Ionisation energy and electron affinity of films with (010) faces

Below are calculated ionisation energy and electron affinity for 9 films with (010) faces. Method: PBE+D3, program: SIESTA. Structures: relaxed earlier with PBEsol, then used as they were.

```
crystal	crystal structure	film	ionisation energy (eV)	electron affinity (eV)
Na2Ag3Cl5(010)	C2/m	3.9 Å	5.47	2.49
MgGeN2(010)	Pna2_1	10.0 Å	5.30	3.07
Si2GeN4(010)	P2_1/m	5.9 Å	6.05	4.41
SiO2(010)	Cc	8.7 Å	6.55	4.88
Al2GaInSb4(010)	Cm	6.6 Å	4.60	4.56
Si3GeC2(010)	Cc	10.1 Å	4.72	4.70
GaIn2As2P(010)	Imm2	8.3 Å	4.78	3.79
Ge2N2O(010)	Cmc2_1	5.8 Å	6.30	4.74
MgZn3SeS3(010)	Cm	3.9 Å	6.37	2.81
```

SiO2(010) has the largest electron affinity in the table at 4.88 eV, and Na2Ag3Cl5(010) the smallest at 2.49 eV. Within this table, knowing the electron affinity doesn't help much in guessing the ionisation energy. Averaged over the 3 crystals that contain silicon, the electron affinity is 4.66 eV. For the rest it is 3.58 eV.